Crystals that contain germanium: effective electron mass and minimum direct gap

We used VASP 6.6.1 with SCAN to calculate the effective electron mass and minimum direct gap of 10 crystals that contain germanium. The table shows the values. Structural relaxation had been done with r2SCAN before these calculations.

```
crystal       structure  electron mass (mₑ)  minimum direct gap (eV)
Zr3Si6Ge3N16         P1                0.52                      3.2
Si3Ge2PbN8           Pm                0.44                      1.8
Si9Ge               R3m                0.27                      1.8
SiGeO4            P-3m1                0.50                      4.7
ZrHf2GeO8            P2                1.11                      4.3
Si2GeSnO8          Pmmm                0.31                      3.1
HfSi2GeO8          Pmmm                0.49                      2.2
Ca3HfGeO7          I4mm                0.53                      3.9
HfGeO4           P2_1/c                0.44                      3.2
SiGe5N8              Pm                0.29                      3.0
```

Crystals with a larger effective electron mass mostly have a larger minimum direct gap as well. The tendency does not hold for Si3Ge2PbN8 and SiGe5N8. Although the effective electron mass of Si3Ge2PbN8 is larger (0.44 mₑ against 0.29 mₑ), its minimum direct gap is smaller (1.8 eV against 3.0 eV). The mean effective electron mass is 0.40 mₑ over the 7 crystals that contain silicon and 0.69 mₑ over the remaining ones.